# Computed effective hole mass and effective electron mass for sheets that contain antimony

Listed here are 6 sheets that contain antimony together with their effective hole mass and effective electron mass. All values were obtained from PBE calculations carried out in Quantum ESPRESSO 7.5.

| crystal | hole mass (mₑ) | electron mass (mₑ) |
|---|---|---|
| BiSbTe3 | 0.52 | 0.09 |
| Sb2Se3 | 0.58 | 0.14 |
| Sb2S3 | 0.44 | 0.24 |
| BiSbSe3 | 0.64 | 0.12 |
| Sb2Te3 | 0.74 | 0.11 |
| MnSb2Te2Se2 | 0.37 | 0.10 |

Knowing the effective electron mass of a crystal in this table gives little indication of its effective hole mass. Of the crystals listed, Sb2Te3 has the largest effective hole mass, at 0.74 mₑ, and MnSb2Te2Se2 has the smallest, at 0.37 mₑ.